The table lists the maximum gap near the Fermi level, distance to the site's neighbours and change in volume per atom of 10 point defects in crystals that contain oxygen. All values were calculated with PBE in VASP 6.6.1.

```
crystal    crystal structure                      defect  max. gap near the Fermi level (eV)  mean distance to neighbours (Å)  change in volume (%)
Mg3ZnO4                 C2/m  In-doped, cell of 32 atoms                                 2.5                           2.2556                 4.068
Al2O3                    R-3                    6.25% Ge                                 3.2                           2.0717                 3.205
HfSn3O8                 Pmmm   F-doped, cell of 24 atoms                                 0.9                           2.2198                 2.816
AlInCu2O4               C2/m  Ge-doped, cell of 32 atoms                                 0.4                           2.0012                 2.300
MgZn5O6                 P3m1   F-doped, cell of 36 atoms                                 0.8                           2.2267                 1.792
TiO2                P4_2/mnm  Nb-doped, cell of 24 atoms                                 2.0                           1.9970                 1.764
MgZnO2                  P3m1                    12.5% Ga                                 1.4                           1.9251                 0.739
Zr3HfO8                 Amm2  Sn-doped, cell of 24 atoms                                 3.9                           2.0282                 0.262
SrTiO3      cubic perovskite  Bi-doped, cell of 40 atoms                                 2.0                           2.7481                 0.043
Ba2HfTiO6              Fm-3m                     12.5% K                                 2.5                           2.9308                -0.245
```

Between the change in volume per atom and the distance to the site's neighbours, this table shows no clear connection. Crystals that contain titanium, 3 in all, average 0.521 % in change in volume per atom, against 2.169 % for the rest.